Table of calculated band gap, volume per atom and density for crystals of space group Cm that contain sulfur

The band gap, volume per atom and density reported here for 10 crystals of space group Cm that contain sulfur are calculated values. They were obtained with CP2K 2026.2, using LDA. The mean atomic mass is given for reference and is derived from the chemical formula alone. The band gaps obtained with LDA are, as a rule, smaller than the measured ones. The volumes obtained with LDA are, as a rule, slightly smaller than the measured ones, which makes the densities slightly too high.

```
crystal	band gap (eV)	volume per atom (Å³)	density (g/cm³)	mean atomic mass (u)
Hg4Pb4SeS7	0.9	27.57	7.3	120.91
Cd4Te3S	0.3	31.09	5.8	108.06
Cd4Pb4SeS7	1.2	27.32	6.0	98.86
Co3Ni3Sn4Te3S	0.0	18.19	8.1	88.76
Zn2CdTe2S	0.7	25.97	5.7	88.40
Zn4Pb4SeS7	1.5	22.80	6.3	87.11
MoTeS	0.7	21.38	6.6	85.20
MgZn2CdSeS3	1.5	21.74	4.2	55.33
Zn4SeS3	1.8	19.46	4.7	54.58
MgCdS2	1.8	23.39	3.6	50.21
```

In general, a larger band gap is accompanied by a lower mean atomic mass. One deviation from the trend is found when Hg4Pb4SeS7 is compared with Co3Ni3Sn4Te3S: with a larger band gap (0.9 eV against 0.0 eV), Hg4Pb4SeS7 nevertheless has a mean atomic mass that is higher (120.91 u against 88.76 u).